The table below collects the density and volume per atom for 14 crystals that contain carbon, computed with PBEsol in VASP 6.6.1. One column doesn't come from the calculations at all. The mean atomic mass follows directly from each formula.

| crystal | structure | density (g/cm³) | mean atomic mass (u) | volume per atom (Å³) |
|---|---|---|---|---|
| SiC2O6 | C2 | 3.178 | 16.46 | 8.60 |
| Ni3C | R-3c | 8.219 | 47.02 | 9.50 |
| TiNb3WC5 | R3m | 8.909 | 57.05 | 10.63 |
| TaMoCN | R3m | 11.815 | 75.73 | 10.64 |
| Ti2Al3C4 | P6_3/mmc | 3.894 | 24.97 | 10.65 |
| Ta5MoC6 | C2/m | 13.687 | 89.40 | 10.85 |
| HfMoCN | I-4m2 | 11.416 | 75.11 | 10.93 |
| ZrTi5C2N2 | C2 | 5.354 | 38.26 | 11.87 |
| GeC | Pnnm | 5.803 | 42.32 | 12.11 |
| Zr2Hf3C5 | R-3m | 10.401 | 77.80 | 12.42 |
| Zr2TaSi3C6 | P3m1 | 5.629 | 43.31 | 12.78 |
| Ca3VAs2C | P-6m2 | 3.668 | 47.58 | 21.54 |
| La6ZnSiC2 | P4/mmm | 6.010 | 95.09 | 26.27 |
| Ge2Se6C | C222 | 3.963 | 70.12 | 29.39 |

Broadly, crystals with a higher mean atomic mass also have a higher density, though not every pair follows this. One exception is La6ZnSiC2 against HfMoCN: La6ZnSiC2 has the higher mean atomic mass (95.09 u against 75.11 u), yet its density is lower, 6.010 g/cm³ against 11.416 g/cm³. Even with heavier atoms, La6ZnSiC2 comes out less dense than HfMoCN. Its atoms take up more room (26.27 Å³ against 10.93 Å³), and with density being mean atomic mass over volume per atom, that is what does it. Split the table into the 3 crystals that contain molybdenum and the others, and the mean density is 12.306 g/cm³ for the first group and 5.912 g/cm³ for the second.